# Outward shift of the neighbours and maximum shift of a host atom of point defects in crystals that contain zinc

Below are the outward shift of the neighbours and maximum shift of a host atom for 10 point defects in crystals that contain zinc. I computed every value with Stillinger-Weber in LAMMPS.

```
crystal      crystal structure                                                       defect  mean outward shift of neighbours (Å)  max. shift of a host atom (Å)
ZnHgS2                    P3m1                   Hg vacancy (site 3 of 3), cell of 35 atoms                                -0.496                          0.538
Zn3Hg2S5                   R3m                   Hg vacancy (site 1 of 2), cell of 29 atoms                                -0.493                          0.598
Zn2CdHg3Te6               P3m1                   Zn vacancy (site 2 of 2), cell of 35 atoms                                -0.301                          1.067
ZnCd5Te3Se3                 Cm  Se-on-Te antisite (next to 3 Cd and 1 Zn), cell of 36 atoms                                -0.125                          0.155
Zn3Cd2Te4Se                R3m  Zn-on-Cd antisite (next to 3 Se and 1 Te), cell of 30 atoms                                -0.115                          0.131
Zn2Cd4Se3S3               P3m1                  Se vacancy (next to 4 Cd), cell of 35 atoms                                -0.090                          0.121
Zn3TeSeS                  P3m1                          Zn-on-Te antisite, cell of 24 atoms                                -0.070                          0.094
ZnCd2HgS4                 P3m1          S vacancy (next to 1 Cd and 3 Hg), cell of 31 atoms                                -0.035                          0.044
ZnCd5Se5S                   Pm                   Cd vacancy (site 5 of 5), cell of 23 atoms                                -0.004                          0.082
Zn4TeSe3                   R3m            Zn-on-Se antisite (site 3 of 3), cell of 32 atoms                                 0.055                          0.059
```

The outward shift of the neighbours and the maximum shift of a host atom tend to move in opposite directions in this table, although a few rows break the pattern. One exception is the Zn vacancy in Zn2CdHg3Te6: its outward shift of the neighbours is larger than that of the Hg vacancy in ZnHgS2 (-0.301 Å against -0.496 Å), yet its maximum shift of a host atom is larger (1.067 Å against 0.538 Å). The maximum shift of a host atom of the Zn vacancy in Zn2CdHg3Te6, 1.067 Å, is the largest maximum shift of a host atom here, while that of the S vacancy in ZnCd2HgS4, 0.044 Å, is the smallest maximum shift of a host atom. The 6 crystals that contain selenium have a mean maximum shift of a host atom of 0.107 Å, the others one of 0.562 Å.